The densities of states near the Fermi level shown in the table for 19 crystals of space group Pmn2_1 are not measured but computed, using PBE as implemented in FLEUR MaX-R8.1. The structures used here were not relaxed with the same method but had been relaxed beforehand with PBEsol. The column for mean atomic mass stands apart from the rest, because it is determined by the formula rather than obtained from the calculations.

| crystal | DOS within 0.2 eV of the Fermi level (states/eV per atom) | mean atomic mass (u) |
|---|---|---|
| CoPtSiGe | 0.21 | 88.68 |
| Zr2SiGe | 0.24 | 70.79 |
| PdPtGe2 | 0.25 | 111.69 |
| ZrPdSi2 | 0.27 | 63.45 |
| NiPtSi2 | 0.28 | 77.49 |
| ZrPtSi2 | 0.28 | 85.62 |
| ZrTiSi2 | 0.29 | 48.82 |
| NiPdSi2 | 0.29 | 55.32 |
| GaNi2Sb | 0.31 | 77.22 |
| CoNiSi2 | 0.33 | 43.45 |
| CoPdSiGe | 0.34 | 66.52 |
| CoNiSiGe | 0.34 | 54.59 |
| TiPtSi2 | 0.35 | 74.78 |
| CoNiGe2 | 0.36 | 65.72 |
| Zr2SiAs | 0.44 | 71.36 |
| NiAg2Sn | 0.46 | 98.29 |
| Ir2SiGe | 0.48 | 121.29 |
| TiWN | 0.49 | 81.90 |
| FeCoB2 | 0.61 | 34.10 |

FeCoB2 stands out with a density of states near the Fermi level of 0.61 states/eV per atom, the highest in the table, while the density of states near the Fermi level of CoPtSiGe, at 0.21 states/eV per atom, is the lowest. For this set of crystals, the density of states near the Fermi level and the mean atomic mass vary largely independently of one another. Grouping the table in two, the 5 crystals that contain platinum reach a mean density of states near the Fermi level of 0.27 states/eV per atom, and the other crystals one of 0.38 states/eV per atom.